Using VASP at the PBE+U level, we calculated the maximum atomic spin moment and formation energy of 13 crystals that contain chromium. The table summarizes the results.

```
crystal           max. spin moment of an atom (μB)  formation energy (eV/atom)
EuCrBC (Pmmn)                                 6.70                       0.173
CrTl5O4 (Pmmn)                                2.01                      −1.073
Cr2Ni3O8 (Cmce)                               1.75                      −1.491
LiCr2IO6 (P-31m)                              2.88                      −1.641
Cr2FeBiO6 (R3)                                4.24                      −1.958
V2CrFe3O8 (R-3m)                              3.71                      −1.995
CrTlOF3 (P2_1)                                2.37                      −2.344
SrV2CrO7 (Pmmn)                               2.18                      −2.522
Li4Cr3AlO8 (C2)                               2.92                      −2.574
CrNiF5 (C2/c)                                 2.92                      −2.669
CaCrBO4 (Ccc2)                                2.92                      −2.733
RbCrNiF6 (Imma)                               2.90                      −2.869
Y3CrO6 (Cmc2_1)                               2.92                      −3.515
```

- At the extremes of maximum atomic spin moment lie EuCrBC, with 6.70 μB, and Cr2Ni3O8, with 1.75 μB.
- No consistent trend connects the formation energy with the maximum atomic spin moment here.
- The 10 crystals that contain oxygen have a mean maximum atomic spin moment of 2.79 μB, the others one of 4.17 μB.